Band gaps computed for crystals that contain oxygen

Calculations with RPBE in Quantum ESPRESSO 7.5 give the band gaps of the 14 crystals that contain oxygen shown in the table. The crystal structures were relaxed beforehand with PBE. The mean atomic mass column is derived from the formula of each crystal, not calculated.

```
crystal           structure  mean atomic mass (u)  band gap (eV)
HfO2                 Pca2_1                  70.2            4.6
Ti2As2O                Cmcm                  52.3            0.0
SiGeO4               P2_1/c                  27.5            2.8
Tl6SbAsO6                Cm                 108.5            1.4
TiGeAs2O               P2_1                  57.3            0.4
WSiO4                 F-43m                  46.0            0.0
YTaO4                  P2/c                  55.6            4.1
Hf2VAlO8                I-4                  46.9            1.7
TiNbW2O8               Pmmm                  53.0            0.0
SrTiAl2O6              Imm2                  28.5            2.1
WMoO6                  Amm2                  47.0            1.5
BaTiO3     cubic perovskite                  46.6            1.8
LaYTi2O6             P4/mmm                  42.0            0.0
Ba2NbBiO6            P4/mmm                  67.3            0.0
```

The mean atomic mass and the band gap show no clear relation in this table.